For 6 crystals of space group I4/mmm that contain iodine we have calculated the Fermi velocity, density and mean nearest-neighbour distance with PBE+D3(BJ), and the runs were done in VASP. The results are tabulated below.

<table>
<tr><th>crystal</th><th>mean Fermi velocity (×10⁵ m/s)</th><th>density (g/cm³)</th><th>mean nearest-neighbour distance (Å)</th></tr>
<tr><td>NaI3</td><td>11.487</td><td>4.5</td><td>3.167</td></tr>
<tr><td>KI3</td><td>5.832</td><td>4.4</td><td>3.297</td></tr>
<tr><td>SbI2</td><td>5.514</td><td>6.4</td><td>3.294</td></tr>
<tr><td>BiI2</td><td>5.322</td><td>7.6</td><td>3.359</td></tr>
<tr><td>LaI2</td><td>4.308</td><td>6.3</td><td>3.339</td></tr>
<tr><td>CsI3</td><td>3.335</td><td>5.0</td><td>3.534</td></tr>
</table>

The mean nearest-neighbour distance is largest for CsI3 (3.534 Å) and smallest for NaI3 (3.167 Å). There is a general tendency in the table for a larger mean nearest-neighbour distance to go with a lower Fermi velocity, although it does not hold for every pair. It does not hold for KI3 against SbI2: mean nearest-neighbour distance 3.297 Å against 3.294 Å, but Fermi velocity 5.832 ×10⁵ m/s against 5.514 ×10⁵ m/s, so the Fermi velocity of KI3 is higher.